## Table of densities of states near the Fermi level for crystals that contain zirconium

The densities of states near the Fermi level in this table were calculated for 15 crystals that contain zirconium with PBE. The calculations were run in SIESTA. Before these calculations, the structures were relaxed with r2SCAN. The column for mean atomic mass needs no calculation, since it follows from the chemical formula.

\begin{tabular}{lrr}
\hline
crystal & DOS within 0.2 eV of the Fermi level (states/eV per atom) & mean atomic mass (u) \\
\hline
Zr2Nb3N5 (R-3m) & 0.43 & 53 \\
Zr2TaNb2N5 (Imm2) & 0.39 & 62 \\
ZrAl3 (I4/mmm) & 0.27 & 43 \\
CaZrPd4P4 (C2/m) & 0.34 & 68 \\
ZrHfV2Si4 (Pmm2) & 0.50 & 60 \\
ZrNb3C2N2 (Pm) & 0.57 & 53 \\
ZrTaV2Si4 (Pmm2) & 0.68 & 61 \\
Zr2Ta3NbN3 (Cm) & 0.33 & 96 \\
Zr2SnC (P6\_3/mmc) & 0.40 & 78 \\
Zr3Ga2 (P4/mbm) & 1.11 & 83 \\
ZrNbV2Si4 (Pmm2) & 0.69 & 50 \\
ZrTaNb2N4 (P3m1) & 0.21 & 64 \\
ZrTa3Si4 (Pmmm) & 0.38 & 93 \\
ZrMoN2 (P-6m2) & 0.42 & 54 \\
ZrHfTi2N4 (I-4m2) & 0.39 & 53 \\
\hline
\end{tabular}

The density of states near the Fermi level does not follow the mean atomic mass in any clear way here. At 1.11 states/eV per atom, the density of states near the Fermi level of Zr3Ga2 is the highest listed here. The lowest value, 0.21 states/eV per atom, is that of ZrTaNb2N4.